### Computed values of band gaps for crystals of space group R-3m that contain iodine

The following table holds calculated band gaps for 6 crystals of space group R-3m that contain iodine. The calculations used PBE and were run in the unnamed plane-wave code. Only the mean atomic mass comes from the formula. It is not an outcome of the calculations. With PBE, calculated band gaps tend to fall below the measured values.

| crystal | mean atomic mass (u) | band gap (eV) |
|---|---|---|
| TaI | 154 | 0.00 |
| PbI2 | 154 | 2.45 |
| NaAg2I3 | 103 | 1.27 |
| Ge7I | 79 | 0.00 |
| Ca2AsI | 70 | 1.60 |
| Al3Si2I | 44 | 0.07 |

The table shows no clear relation between band gap and mean atomic mass.